**Computed density, formation energy and volume per atom for crystals that contain phosphorus**

The values below are calculated with PET-MAD-S 1.6+D3(BJ) in UPET and cover the density, formation energy and volume per atom of 7 crystals that contain phosphorus. The mean atomic mass is fixed by the formula and needs no calculation.

| crystal | structure | density (g/cm³) | formation energy (eV/atom) | volume per atom (Å³) | mean atomic mass (u) |
|---|---|---|---|---|---|
| AlGaSbP | R3m | 4.30 | −0.36 | 24.11 | 62.4 |
| Al2In2SbP3 | Amm2 | 4.18 | −0.38 | 24.73 | 62.3 |
| AlGaIn2As2P2 | Fmm2 | 4.69 | −0.44 | 23.84 | 67.3 |
| Ga5As3P2 | Imm2 | 4.93 | −0.47 | 21.40 | 63.5 |
| AlGaIn2P4 | Cm | 4.15 | −0.47 | 22.53 | 56.3 |
| Al4SbP3 | Amm2 | 3.01 | −0.52 | 22.28 | 40.3 |
| Al3GaP4 | P6_3mc | 2.82 | −0.66 | 20.23 | 34.3 |

Crystals with a larger volume per atom tend to have a higher formation energy as well, although the trend is not strict. Compared with AlGaSbP, Al2In2SbP3 has a larger volume per atom (24.73 Å³ against 24.11 Å³) but a lower formation energy (−0.38 eV/atom against −0.36 eV/atom), contrary to the trend.